### Maximum atomic spin moment and gap between filled and empty levels for a set of copper interstitials

The table below lists the maximum atomic spin moment and gap between filled and empty levels of 10 copper interstitials, calculated with PBEsol in VASP 6.6.1.

```
crystal    crystal structure                                                                      defect  max. spin moment of an atom (μB)  gap between filled and empty levels (eV)
Li2ZrF6                P-31m                                           Cu interstitial, cell of 28 atoms                               0.2                                      0.16
LiCl                    R-3m    Cu interstitial, +1% biaxial strain in the (111) plane, cell of 33 atoms                               0.2                                      0.22
ZnSiN2                  P3m1                                           Cu interstitial, cell of 37 atoms                               0.2                                      0.15
AlPO4                    I-4  Cu interstitial, −1.5% biaxial strain in the (001) plane, cell of 49 atoms                               0.3                                      0.31
SiO2                      C2                                           Cu interstitial, cell of 37 atoms                               0.3                                      0.17
Zr2HfTiO8                I-4                                           Cu interstitial, cell of 25 atoms                               0.4                                      0.02
K2NiO2                I4/mmm    Cu interstitial, −1% biaxial strain in the (001) plane, cell of 26 atoms                               1.2                                      0.05
Mn2O3                   Ia-3                                           Cu interstitial, cell of 41 atoms                               3.8                                      0.00
Mn2BiSbO6                 R3                                           Cu interstitial, cell of 31 atoms                               4.0                                      0.00
MnH4Cl2O2               C2/m                                           Cu interstitial, cell of 37 atoms                               4.3                                      0.05
```

Crystals with a larger gap between filled and empty levels mostly have a smaller maximum atomic spin moment. Compare the Cu interstitial in AlPO4 and the Cu interstitial in Li2ZrF6: the gap between filled and empty levels is larger for the Cu interstitial in AlPO4 (0.31 eV, against 0.16 eV), but the maximum atomic spin moment is larger (0.3 μB, against 0.2 μB). If you separate the 3 crystals that contain manganese from the others, the mean gap between filled and empty levels comes to 0.02 eV for them and 0.15 eV for the rest.